# Computed mean nearest-neighbour distance, maximum zone-centre phonon frequency without LO shift and minimum optical phonon frequency of crystals with the fluorite structure that contain silicon

For 6 crystals with the fluorite structure that contain silicon, the mean nearest-neighbour distance, maximum zone-centre phonon frequency without LO shift and minimum optical phonon frequency were calculated with SevenNet-l3i5 in SevenNet and collected in the table below. No calculation was needed for the mean atomic mass, which followed from the formula.

```
crystal  mean atomic mass (u)  mean nearest-neighbour distance (Å)  max. phonon at Γ, no LO shift (cm⁻¹)  min. optical phonon at Γ (cm⁻¹)
MnSi2                   37.04                                 2.39                                   347                            238.0
TiSi2                   34.68                                 2.58                                   314                            264.6
CoSi2                   38.37                                 2.32                                   300                            286.1
NiSi2                   38.29                                 2.35                                   274                            262.8
RuSi2                   52.41                                 2.46                                   271                            115.6
SiGe2                   57.78                                 2.68                                   115                             32.8
```

Where the mean nearest-neighbour distance was larger, the minimum optical phonon frequency was mostly lower. An example that did not follow was TiSi2 against MnSi2. The mean nearest-neighbour distance was 2.58 Å for TiSi2 and 2.39 Å for MnSi2, yet the minimum optical phonon frequency of TiSi2 (264.6 cm⁻¹) was higher than that of MnSi2 (238.0 cm⁻¹). Of all entries, SiGe2 had the largest mean nearest-neighbour distance, at 2.68 Å, and CoSi2 the smallest, at 2.32 Å.